Films with (100) faces that contain silver: calculated work function, surface energy and density of states near the Fermi level

Listed below are the work function, surface energy and density of states near the Fermi level of 8 films with (100) faces that contain silver. All values were calculated at the PBE level, with VASP used throughout.

| crystal | crystal structure | film | work function (eV) | surface energy (J/m²) | DOS within 0.2 eV of the Fermi level (states/eV per atom) |
|---|---|---|---|---|---|
| Co3Ag(100) | I4/mmm | 5.5 Å | 4.56 | 1.8 | 1.419 |
| Ni5Ag2(100) | C2/m | 15.3 Å | 4.71 | 1.6 | 1.378 |
| SrZrGa2Ag2(100) | Imm2 | 4.3 Å | 3.33 | 0.8 | 0.968 |
| ScAg2(100) | I4/mmm | 7.1 Å | 3.60 | 1.4 | 0.830 |
| TiAg(100) | P4/nmm | 10.2 Å | 3.62 | 1.6 | 0.829 |
| TiAgPd2(100) | Pmmn | 9.2 Å | 4.60 | 1.3 | 0.684 |
| LaAl3Ag(100) | I4mm | 8.7 Å | 3.94 | 1.1 | 0.624 |
| Ag3Sb(100) | Pmmn | 4.9 Å | 4.31 | 0.5 | 0.207 |

The highest density of states near the Fermi level in the table is found for Co3Ag(100) (1.419 states/eV per atom), and the lowest for Ag3Sb(100) (0.207 states/eV per atom). A higher surface energy is, in most cases, accompanied by a higher density of states near the Fermi level. TiAg(100) goes against this: its surface energy is higher than that of SrZrGa2Ag2(100) (1.6 J/m² against 0.8 J/m²), yet its density of states near the Fermi level is lower (0.829 states/eV per atom against 0.968 states/eV per atom).